The table that follows gathers 8 crystals that contain aluminium together with their mean nearest-neighbour distance, band gap and density. The values are not measured but calculated, with PBE+D3(BJ) as implemented in VASP.

```
crystal,structure,mean nearest-neighbour distance (Å),band gap (eV),density (g/cm³)
AlB2P3,P3m1,2.01,0.0,2.567
LiAlCl4,P-4m2,2.32,1.8,2.475
AlB5PN5,Cm,1.52,0.0,2.114
Al2GaInTeSe3,Cm,2.50,1.0,4.619
VAlSe4,P2/m,2.48,0.0,5.393
AlB2Sb3,P3m1,2.38,0.0,5.863
AlB6P7,Fmm2,1.87,0.0,2.241
AlB2As3,P3m1,2.15,0.0,4.695
```

Looking down the table, I see that the crystals with a larger mean nearest-neighbour distance mostly show a higher density too. Consider Al2GaInTeSe3 and AlB2Sb3. The mean nearest-neighbour distance is 2.50 Å for Al2GaInTeSe3 and 2.38 Å for AlB2Sb3, so Al2GaInTeSe3 has the larger mean nearest-neighbour distance. Its density, however, is lower: 4.619 g/cm³, as against 5.863 g/cm³. The density ranges from 2.114 g/cm³ for AlB5PN5 to 5.863 g/cm³ for AlB2Sb3.

Band gaps calculated with PBE+D3(BJ) are usually smaller than measured ones.